Table: Poisson's ratio and maximum zone-centre phonon frequency without LO shift of crystals of three elements

Below are 12 crystals of three elements. For each one, the table gives Poisson's ratio and maximum zone-centre phonon frequency without LO shift. The values come from EAM calculations in LAMMPS.

```
crystal    structure  Poisson's ratio  max. phonon at Γ, no LO shift (cm⁻¹)
CoAgAu2         Pmm2            0.392                                 186.8
Ni2AuPd        I-4m2            0.384                                 213.1
FePdPt2       P4/mmm            0.370                                 219.3
FePd6Pt         Cmcm            0.362                                 224.1
Fe3Pd4Pt        Pmmm            0.350                                 245.7
Fe3Co2Pd5       C2/m            0.357                                 250.7
FeNi2Au         Pmma            0.373                                 253.3
Co2NiAg       I4/mmm            0.371                                 259.4
Co2CuAg         P2/m            0.362                                 268.9
Fe5CoNi4        C2/m            0.340                                 296.8
Co3Ni4Pd        P2/m            0.333                                 298.2
Fe7Co5Ni2       P2/m            0.341                                 305.8
```

As a rule, a higher Poisson's ratio comes with a lower maximum zone-centre phonon frequency without LO shift. The rule is not strict. The tendency does not hold for FeNi2Au and FePd6Pt. The Poisson's ratio is 0.373 for FeNi2Au and 0.362 for FePd6Pt. The maximum zone-centre phonon frequency without LO shift is 253.3 cm⁻¹ for FeNi2Au and 224.1 cm⁻¹ for FePd6Pt, so higher for FeNi2Au.

For the 3 crystals that contain gold, the mean Poisson's ratio comes to 0.383. For all other crystals, it comes to 0.354. CoAgAu2 has the highest Poisson's ratio, at 0.392. Co3Ni4Pd has the lowest, at 0.333.